### Computed values of density, formation energy and volume per atom for crystals that contain zinc

My calculations with PET-OMat-S in UPET gave the density, formation energy and volume per atom of the 14 crystals that contain zinc shown in the table. The mean atomic mass follows from the formula of each crystal and was not obtained from the calculations.

| crystal | mean atomic mass (u) | density (g/cm³) | formation energy (eV/atom) | volume per atom (Å³) |
|---|---|---|---|---|
| ZnNiCuAu (F-43m) | 96.1 | 11.7 | -0.0703 | 13.65 |
| Zn2Al8NiCu (P422) | 39.1 | 4.2 | -0.1260 | 15.29 |
| HfZn (CsCl type) | 121.9 | 11.3 | -0.2001 | 17.99 |
| Zn2CrAl3S8 (R-3m) | 37.2 | 3.4 | -0.9642 | 18.22 |
| ZnCu2SiS4 (Pmn2_1) | 43.6 | 3.9 | -0.5578 | 18.35 |
| Sc2ZnAl (Heusler) | 45.6 | 3.9 | -0.4251 | 19.19 |
| YZn2 (cubic Laves) | 73.2 | 6.3 | -0.3554 | 19.31 |
| Mg2ZnAs2 (P-4m2) | 52.8 | 4.4 | -0.4048 | 20.12 |
| ZnGeAsP (I2_12_12_1) | 61.0 | 4.6 | -0.1820 | 21.96 |
| Ca2MgZnPd (Imm2) | 55.3 | 3.8 | -0.4479 | 24.32 |
| Na6ZnSe4 (P6_3mc) | 47.2 | 3.1 | -1.0228 | 25.11 |
| ZnPb2TeSe2 (Immm) | 127.6 | 7.6 | -0.3960 | 27.81 |
| Ba2ZnBiAs (Ima2) | 124.8 | 5.9 | -0.8062 | 35.28 |
| ZnTl2I4 (P2_1) | 140.2 | 5.4 | -0.7774 | 43.34 |

Of all the crystals in the table, ZnNiCuAu has the highest density (11.7 g/cm³) and Na6ZnSe4 the lowest (3.1 g/cm³). As far as I can see, the density tends to be higher where the mean atomic mass is higher, with some exceptions. An example that breaks the pattern is ZnTl2I4 compared with ZnNiCuAu. Its mean atomic mass (140.2 u) is higher than that of ZnNiCuAu (96.1 u), and still its density (5.4 g/cm³) is lower than the 11.7 g/cm³ of ZnNiCuAu. At first it seemed odd to me that ZnTl2I4 is less dense than ZnNiCuAu while having heavier atoms. The explanation is that the volume per atom is 43.34 Å³ in ZnTl2I4 against 13.65 Å³ in ZnNiCuAu, and density is mean atomic mass divided by volume per atom.